### Computed band gaps of crystals that contain boron

For 19 crystals that contain boron I calculated the band gaps with HSE06@PBE, running the calculations in GPAW. The results are in the table that follows. The crystal structures used here had already been relaxed with PBE+D3(BJ). The mean atomic mass is given by the formula and does not depend on the calculations.

| crystal | band gap (eV) | mean atomic mass (u) |
|---|---|---|
| B4PN3 (P-6m2) | 0.4 | 14.53 |
| AlGa3B4P4N4 (P-6m2) | 0.6 | 28.71 |
| AlB3P2N2 (Pmm2) | 0.6 | 18.67 |
| B6PN5 (P-6m2) | 0.7 | 13.82 |
| Al3B3As4P2 (Amm2) | 0.7 | 39.58 |
| AlB5P6 (Amm2) | 0.9 | 22.24 |
| AlB5As6 (P-6m2) | 1.0 | 44.21 |
| InBAsN (P-6m2) | 1.2 | 53.64 |
| Al2InBN4 (Amm2) | 1.3 | 29.45 |
| B4PN3 (Imm2) | 1.4 | 14.53 |
| AlBPN (R3m) | 1.6 | 20.69 |
| AlB3PN3 (P3m1) | 1.6 | 16.55 |
| AlB2PN2 (Cm) | 1.6 | 17.93 |
| AlB3P2N2 (Cm) | 2.6 | 18.67 |
| MgB2Br8 (P-3m1) | 3.3 | 62.29 |
| Al3GaB4N8 (Pmm2) | 3.7 | 19.12 |
| AlB7N8 (Pmm2) | 3.7 | 13.42 |
| Hg3B2O6 (R-3c) | 3.7 | 65.40 |
| InB5N6 (R32) | 4.5 | 21.08 |

If I sort the crystals by band gap, the mean atomic masses show no clear pattern along the list.